This table covers 6 crystals that contain sulfur. The mean nearest-neighbour distance, band gap and density shown for each were computed with r2SCAN+D4, and the runs were done in the unnamed code.

\begin{tabular}{lrrr}
\hline
crystal & mean nearest-neighbour distance (Å) & band gap (eV) & density (g/cm³) \\
\hline
ZnS (P6\_3mc) & 2.3245 & 2.8 & 4.2 \\
CuCSN (R3m) & 1.4663 & 2.3 & 3.0 \\
CdS (zinc blende) & 2.5356 & 1.6 & 4.8 \\
Ga8Se5S3 (P3m1) & 2.4063 & 1.5 & 4.6 \\
H2C5S2BrN2 (P2\_1/c) & 1.3484 & 1.4 & 2.1 \\
H2C6S2I2O (P-1) & 1.4250 & 0.0 & 3.1 \\
\hline
\end{tabular}

The density is highest for CdS, with 4.8 g/cm³, and lowest for H2C5S2BrN2, with 2.1 g/cm³. There is a tendency for the density and the mean nearest-neighbour distance to rise together, so a higher density usually comes with a larger mean nearest-neighbour distance. One exception is H2C6S2I2O, with a density of 3.1 g/cm³ and a mean nearest-neighbour distance of 1.4250 Å, compared with CuCSN, with a density of 3.0 g/cm³ and a mean nearest-neighbour distance of 1.4663 Å. Its density is higher, but its mean nearest-neighbour distance is smaller. Averaged over the 3 crystals that contain carbon, the density is 2.7 g/cm³. For the rest of the table it is 4.5 g/cm³.